## Mean nearest-neighbour distance and formation energy for crystals of space group Cm

For each of 12 crystals of space group Cm, the mean nearest-neighbour distance and formation energy were calculated using r2SCAN as implemented in GPAW 26.7.0, and the results are collected in the following table.

```
crystal,mean nearest-neighbour distance (Å),formation energy (eV/atom)
TaNbSb2,2.790,-0.1232
Cu5AuSn4Bi2,2.647,0.0308
Cu4GeSnTe6,2.583,-0.1557
Ti5Se3S,2.535,-1.2418
In6Sb2As2PN,2.500,-0.1696
WMoSb2P2,2.485,-0.0802
Na4SeS5,2.466,-0.8175
TaReWP3,2.444,-0.5423
Si5Ge6Sn,2.418,0.0497
Zn3HgSe2S2,2.412,-0.7227
Si5Ge3,2.368,0.0940
Nb3W3C5,2.107,-0.3260
```

- Across the table, the mean nearest-neighbour distance is largest for TaNbSb2 (2.790 Å) and smallest for Nb3W3C5 (2.107 Å).
- We find no consistent trend linking the formation energy to the mean nearest-neighbour distance among the entries listed.
- Si5Ge6Sn and Zn3HgSe2S2 have almost the same mean nearest-neighbour distance (2.418 Å and 2.412 Å) but clearly different values of formation energy (0.0497 eV/atom and −0.7227 eV/atom).